For 10 crystals of space group Cmcm, the table gives band gaps. The values come from HSE06 calculations run in VASP 6.6.1. Before these calculations, all structures had been relaxed with PBEsol. Unlike the other columns, the mean atomic mass needs no calculation beyond the formula.

```
crystal  mean atomic mass (u)  band gap (eV)
Pt                        195            0.0
In                        115            0.0
CuAgSe                     83            0.8
CuAgS                      68            1.1
Na2CuP                     35            1.3
K2PdAs2                    67            1.6
CsLiO                      52            2.8
NaLiO2                     15            4.2
LiTaO3                     47            5.3
Al2O3                      20            6.4
```

Crystals with a larger band gap mostly have a lower mean atomic mass. The trend does not hold for CsLiO and Na2CuP. Although the band gap of CsLiO is larger (2.8 eV versus 1.3 eV), its mean atomic mass is higher (52 u versus 35 u). For the 4 entries that contain oxygen, the mean band gap comes to 4.7 eV, while the rest come to 0.8 eV.